## Calculated change in volume per atom and substitution energy for point defects in crystals that contain sulfur

For 20 point defects in crystals that contain sulfur, the change in volume per atom and substitution energy were calculated with r2SCAN+D3(BJ) using VASP, and the table gives the results.

\begin{tabular}{lrrrr}
\hline
crystal & crystal structure & defect & change in volume (\%) & substitution energy (eV) \\
\hline
NbMoSe2S2 & P3m1 & I-doped, cell of 24 atoms & 2.15 & 0.072 \\
PdPtTeS & R3m & P-doped, cell of 28 atoms & 0.53 & -0.206 \\
W2SeS3 & Pmm2 & Cr-doped, cell of 24 atoms & -1.02 & 1.025 \\
SiS2 & CdI2 type & Fe-doped, cell of 27 atoms & -0.49 & 0.941 \\
TaSn2Se4S2 & P3m1 & Cl-doped, cell of 36 atoms & 1.25 & -0.764 \\
TiS3 & P2\_1/m & Sc-doped, cell of 32 atoms & 1.58 & -0.060 \\
NbMoSe3S & P3m1 & As-doped, cell of 36 atoms & 0.57 & 2.217 \\
HfNbS4 & P-3m1 & Ta-doped, cell of 24 atoms & -2.04 & 1.972 \\
NbWSe2S2 & P-6m2 & F-doped, cell of 24 atoms & -1.35 & -2.226 \\
HfSeS & P3m1 & P-doped, cell of 27 atoms & -1.43 & 2.469 \\
Ga2SeS & R3m & P-doped, cell of 28 atoms & -1.07 & 1.773 \\
HfTiS4 & P-3m1 & Sn-doped, cell of 24 atoms & 2.36 & 3.356 \\
Mo4TeSe4S3 & Pm & P-doped, cell of 24 atoms & -1.37 & 1.311 \\
TaS2 & R-3m & Te-doped, cell of 24 atoms & 3.30 & 1.470 \\
WS2 & P6\_3/mmc & V-doped, cell of 24 atoms & -1.10 & -0.226 \\
Sn2SeS3 & P3m1 & Al-doped, cell of 24 atoms & -4.49 & -0.397 \\
Hf2TeSeS2 & Pm & In-doped, cell of 24 atoms & 1.12 & 3.460 \\
SnS2 & CdI2 type & Pt-doped, cell of 27 atoms & -1.48 & 0.013 \\
TiMoS4 & P-6m2 & Cl-doped, cell of 24 atoms & -0.46 & 0.637 \\
ZrMoS4 & R3m & Ta-doped, cell of 24 atoms & -1.79 & 1.021 \\
\hline
\end{tabular}

The change in volume per atom ranges from -4.49 % for Al-doped Sn2SeS3 to 3.30 % for Te-doped TaS2. The change in volume per atom does not follow the substitution energy in any clear way here. The defects carry no charge, and the energies assume exchange of atoms with the pure elements.